Shear modulus, mean nearest-neighbour distance and bulk modulus of crystals of three elements

The table lists 9 crystals of three elements together with their shear modulus, mean nearest-neighbour distance and bulk modulus, as calculated with PBEsol in the unnamed plane-wave code.

```
crystal,structure,shear modulus (GPa),mean nearest-neighbour distance (Å),bulk modulus (GPa)
InAlSb2,R3m,24,2.7027,47.80
Zn3CdAs8,C222,27,2.4818,52.20
SnPb3Te4,C2/m,28,3.1777,45.23
Cu2PtW,P4/mmm,36,2.6572,227.05
GaBP2,Pmc2_1,85,2.0695,117.19
NbAl6W,P4/mmm,91,2.6957,142.81
ScTaRu2,Heusler,110,2.7226,223.45
Zr3C2N,P6_322,150,2.3105,240.80
Sc3NbN4,Pm-3m,184,2.2101,248.31
```

Of the crystals in the table, Sc3NbN4 has the highest bulk modulus, at 248.31 GPa, and SnPb3Te4 the lowest, at 45.23 GPa. As a rough rule here, the higher the bulk modulus, the higher the shear modulus. Compare Cu2PtW with NbAl6W. The bulk modulus is higher for Cu2PtW (227.05 GPa against 142.81 GPa), but the shear modulus of Cu2PtW is lower (36 GPa against 91 GPa). The bulk modulus barely separates Cu2PtW from ScTaRu2, at 227.05 GPa and 223.45 GPa, while the shear modulus does, at 36 GPa and 110 GPa.